# The band gap and mean nearest-neighbour distance of crystals that contain sulfur

The table below lists the band gap and mean nearest-neighbour distance of 10 crystals that contain sulfur, all calculated with r2SCAN+rVV10 in VASP 6.6.1.

| crystal | structure | band gap (eV) | mean nearest-neighbour distance (Å) |
|---|---|---|---|
| SnS | NiAs type | 0.0 | 2.9129 |
| Bi2S3 | Pnma | 1.6 | 2.6659 |
| ZrHfS4 | P-3m1 | 1.2 | 2.5515 |
| Ga2Ge2S5 | P-3m1 | 0.0 | 2.5019 |
| Ti3SnS8 | P-3m1 | 0.0 | 2.4473 |
| TaWSeS3 | C2/m | 0.0 | 2.4439 |
| HfPtS4 | P2/m | 1.0 | 2.4404 |
| Hf2CS2 | I4/mmm | 0.0 | 2.3677 |
| Zr2SN2 | P-3m1 | 0.9 | 2.2706 |
| H2C9S2I2N2 | P-1 | 1.5 | 1.4157 |

The values of mean nearest-neighbour distance span the interval between H2C9S2I2N2, at 1.4157 Å, and SnS, at 2.9129 Å. In this table, the mean nearest-neighbour distance and the band gap show no clear relation to each other.